Each row is one of 10 crystals of the Cu3Au type that contain nickel, with its calculated elastic constant C44 and lattice parameter a. The method was SevenNet-l3i5, and the program was SevenNet 0.13.0.

```
crystal  C44 (GPa)  a (Å)
FeNi3          119   3.54
Ni3Sb           62   3.72
Ni3Pt          102   3.65
TiNi3           92   3.61
ZrNi3           69   3.75
GaNi3           96   3.58
CoNi3          146   3.51
Ni3Pd           85   3.65
MnNi3          101   3.56
Ni3Sn           75   3.73
```

Where the elastic constant C44 is higher, the lattice parameter a is mostly smaller. Ni3Pt and GaNi3 go against this. Ni3Pt has the higher elastic constant C44 (102 GPa against 96 GPa) but the larger lattice parameter a (3.65 Å against 3.58 Å). The elastic constant C44 ranges from 62 GPa for Ni3Sb to 146 GPa for CoNi3.